The table lists the maximum atomic spin moment, mean nearest-neighbour distance, density and formation energy of 15 crystals of three elements, calculated with PBE in VASP. PBE usually gives volumes slightly larger than measured, and so densities slightly too low.

| crystal | max. spin moment of an atom (μB) | mean nearest-neighbour distance (Å) | density (g/cm³) | formation energy (eV/atom) |
|---|---|---|---|---|
| Co3Ir2Ru (P3m1) | 1.728 | 2.5352 | 14.267 | 0.08 |
| FePtSb (P-62m) | 2.631 | 2.6898 | 12.084 | 0.12 |
| CoCu2Ru (Heusler) | 1.773 | 2.5294 | 9.568 | 0.39 |
| Mn2Fe3Ni7 (Pmmm) | 3.162 | 2.5026 | 8.275 | -0.03 |
| TiFe2Pd (P4mm) | 2.837 | 2.5647 | 8.090 | -0.23 |
| CoMoSi (half-Heusler) | 0.444 | 2.4015 | 7.124 | -0.21 |
| MgFePd (Imma) | 2.683 | 2.6162 | 6.515 | -0.20 |
| VSnO4 (I4_1md) | 1.017 | 1.9611 | 5.700 | -1.94 |
| Cr3SnO8 (Pmmm) | 2.169 | 1.9298 | 5.330 | -1.77 |
| NbCrO4 (I4_1md) | 2.741 | 1.9457 | 5.229 | -2.40 |
| MnAs2O6 (P-31m) | 4.519 | 1.9084 | 5.102 | -1.28 |
| FeCoF4 (Cmmm) | 3.720 | 2.0201 | 4.327 | -1.84 |
| LiNiF4 (Cmmm) | 0.795 | 1.8873 | 3.677 | -2.07 |
| HfV2O6 (C222) | 0.941 | 1.8001 | 3.355 | -2.65 |
| Rb4MoS4 (P-43m) | 1.394 | 2.7905 | 3.042 | -0.87 |

The maximum atomic spin moment ranges from 0.444 μB for CoMoSi to 4.519 μB for MnAs2O6. The maximum atomic spin moment does not follow the formation energy in any clear way here.